**Lattice parameter c, lattice parameter b and volume per atom of crystals of space group C2/m that contain nitrogen**

Each row is one of 7 crystals of space group C2/m that contain nitrogen, with its lattice parameter c, lattice parameter b and volume per atom as calculated with LAK in VASP.

| crystal | c (Å) | b (Å) | volume per atom (Å³) |
|---|---|---|---|
| WMo2N3 | 7.63 | 2.87 | 10.314 |
| Sc2AlN3 | 5.39 | 3.10 | 10.601 |
| Sc2GaN3 | 5.46 | 3.15 | 11.037 |
| Hf2TiN3 | 6.31 | 3.17 | 11.203 |
| Sc2InN3 | 5.61 | 3.26 | 12.125 |
| Zr5CN4 | 8.06 | 3.29 | 12.594 |
| YSc2N3 | 5.73 | 3.31 | 12.801 |

If we rank them by volume per atom, that is exactly their ranking by lattice parameter b as well. If we look down the lattice parameter b column, YSc2N3 has the largest lattice parameter b, 3.31 Å, while WMo2N3 has the smallest lattice parameter b, 2.87 Å.